The table below lists the density and lattice parameter a of 11 crystals of space group P31m that contain nitrogen, as calculated with MACE-MPA-0+D3(BJ) in MACE. No calculation is involved in the mean atomic mass, which is determined by the formula.

| crystal | density (g/cm³) | a (Å) | mean atomic mass (u) |
|---|---|---|---|
| AlIn5N6 | 6.44 | 6.029 | 57 |
| B6Sb5N | 6.06 | 6.133 | 57 |
| Ga6AsN5 | 6.01 | 5.780 | 47 |
| AlGa5N6 | 5.65 | 5.487 | 38 |
| Ga6As5N | 5.44 | 6.676 | 67 |
| Al3GaIn2N6 | 5.26 | 5.631 | 39 |
| B6As5N | 5.03 | 5.644 | 38 |
| Al2InSi3C3N3 | 4.16 | 5.456 | 28 |
| Al5InN6 | 4.14 | 5.504 | 28 |
| Al5GaN6 | 3.77 | 5.406 | 24 |
| B6P5N | 2.98 | 5.388 | 19 |

The lattice parameters a range from 5.388 Å for B6P5N to 6.676 Å for Ga6As5N. When the crystals are compared in pairs, the one with the larger lattice parameter a usually also has the higher mean atomic mass. A counterexample is B6As5N, whose lattice parameter a (5.644 Å) is larger than that of Al3GaIn2N6 (5.631 Å) but whose mean atomic mass (38 u) is lower than the value for Al3GaIn2N6 (39 u). Separating the 3 crystals that contain arsenic from the others gives mean lattice parameters a of 6.033 Å and 5.629 Å, respectively.